# Values of lattice parameter c, density and Young's modulus in a set of crystals of space group Cc that contain arsenic

We calculated the lattice parameter c, density and Young's modulus of 11 crystals of space group Cc that contain arsenic with PET-OMAD-S, using UPET 0.3.1, and list them in the following table.

```
crystal       c (Å)  density (g/cm³)  Young's modulus (GPa)
Sr2Hf2Pb2As  6.3167              8.8                   58.3
CuGe2As3     6.8590              5.5                   81.8
In2CdSnAs3P  8.5125              5.4                   65.0
ZnSnAsP      7.0311              5.1                   82.4
In4AsP3      8.0492              5.0                   74.5
GaIn2AsP2    6.7110              5.0                   81.6
AlGa2As3     6.9446              4.7                   92.7
Al2GaAs3     6.9487              4.2                   92.5
Al4As3P      6.8878              3.4                   95.1
Al3As2P      6.8618              3.3                   95.9
Al2AsP       6.8221              3.1                   99.5
```

Crystals with a higher density tend to have a lower Young's modulus. The trend does not hold for CuGe2As3 and In4AsP3, among others: CuGe2As3 has the higher density of the two (5.5 g/cm³ against 5.0 g/cm³) but a higher Young's modulus (81.8 GPa against 74.5 GPa). The 5 crystals that contain aluminium have a mean Young's modulus of 95.1 GPa, the others one of 73.9 GPa.